**Crystals that contain tantalum and their calculated density, mean nearest-neighbour distance and formation energy**

The density, mean nearest-neighbour distance and formation energy of the 13 crystals that contain tantalum in the following table are calculated values, obtained with PBE as implemented in the unnamed code. The mean atomic mass needs no calculation of the crystal and is obtained from the formula alone.

```
crystal      structure  density (g/cm³)  mean nearest-neighbour distance (Å)  mean atomic mass (u)  formation energy (eV/atom)
TaCo2         P6_3/mmc           13.038                               2.5029                  99.6                      -0.220
Li2TaNbS6           R3            4.085                               2.3729                  48.0                      -0.961
Ta5Ge3        P6_3/mcm           13.788                               2.6505                 140.3                      -0.272
TaW3Si8         I4/mmm            9.515                               2.6382                  79.8                      -0.354
TaNb2N3          P-6m2           10.341                               2.2328                  68.1                      -1.135
Ta2Ga3            P4/m           11.515                               2.6624                 114.2                      -0.136
SrCaTa2O6       P4/mmm            7.364                               2.1822                  58.6                      -2.799
TaNb2Bi3            Cm           11.813                               2.8878                 165.6                       0.390
TaNb2Co8Ni        Pmm2           10.247                               2.5640                  74.7                      -0.205
Ba2NaTa3O10     P4/mmm            6.686                               2.1163                  62.5                      -2.834
Ta6Cr7            R-3m           12.527                               2.5908                 111.5                      -0.084
CaLaTa2O6        Fm-3m            7.974                               2.1915                  63.7                      -2.724
TaSiAs          P4/nmm            9.636                               2.6203                  94.7                      -0.509
```

Of all the crystals in the table, TaNb2Bi3 shows the largest mean nearest-neighbour distance (2.8878 Å) and Ba2NaTa3O10 the smallest (2.1163 Å). In general, a larger mean nearest-neighbour distance goes along with a higher mean atomic mass in this set. This is not without exceptions. Li2TaNbS6, whose mean nearest-neighbour distance of 2.3729 Å is larger than that of Ba2NaTa3O10 (2.1163 Å), has a mean atomic mass of 48.0 u, which is lower than the 62.5 u of Ba2NaTa3O10. A further exception concerns TaW3Si8 and TaCo2: TaW3Si8 has the larger mean nearest-neighbour distance of the two, 2.6382 Å against 2.5029 Å, yet its mean atomic mass is lower than that of TaCo2, with 79.8 u compared with 99.6 u. Ta5Ge3 and TaW3Si8 have nearly the same mean nearest-neighbour distance, 2.6505 Å and 2.6382 Å, but clearly different values of the mean atomic mass, 140.3 u and 79.8 u.

PBE usually gives volumes slightly larger than measured, and so densities slightly too low.